The 15 crystals that contain arsenic in the table were treated with PBE in VASP, and their densities are given as calculated. The mean atomic mass requires no calculation, since the formula alone fixes it.

```
crystal              mean atomic mass (u)  density (g/cm³)
Zn3Sn2PbAs6 (P-4m2)                  90.9            5.635
BeCuAs (P6_3/mmc)                    49.2            5.689
RuSbAs (Pmn2_1)                      99.3            8.470
Ga5In3As8 (Cm)                       80.8            5.185
CuAsH2O4 (Pna2_1)                    25.6            3.292
Al2Ga4AsN5 (P3m1)                    39.8            4.825
In2AsN (P-4m2)                       79.6            5.982
Ga7As3N4 (R3m)                       54.9            5.529
Ag3As (P6_3/mmc)                     99.6            9.108
GaInAsP (C2)                         72.6            4.819
Cd3As2 (Ia-3)                        97.4            6.007
AlGa6InAs8 (Pm)                      72.5            4.931
Al5In2As5P2 (R3m)                    57.2            3.908
KNaSiAs2 (Ima2)                      48.0            2.856
SnAs (I4mm)                          96.8            6.281
```

Ordered by density, the crystals fall roughly into the same order of mean atomic mass. One departure from this trend concerns BeCuAs and GaInAsP. Although the density of BeCuAs is higher (5.689 g/cm³ versus 4.819 g/cm³), its mean atomic mass is lower (49.2 u versus 72.6 u). GaInAsP has the heavier atoms, yet its density is below that of BeCuAs. The cause is the volume per atom, 25.0 Å³ against 14.3 Å³, which enters the density as the denominator under the mean atomic mass. Another counterexample concerns Al2Ga4AsN5 and Al5In2As5P2. Although Al2Ga4AsN5 has the higher density of the two (4.825 g/cm³ versus 3.908 g/cm³), its mean atomic mass is lower (39.8 u versus 57.2 u). Al5In2As5P2 is less dense than Al2Ga4AsN5 despite its heavier atoms, because those atoms take up more room, with a volume per atom of 24.3 Å³ against 13.7 Å³. Since density is mean atomic mass divided by volume per atom, this accounts for the difference. No crystal in the table exceeds Ag3As in density, at 9.108 g/cm³, and none falls below KNaSiAs2, at 2.856 g/cm³.

Whether every crystal listed here can actually be made is not settled by such calculations, and some are known only on paper.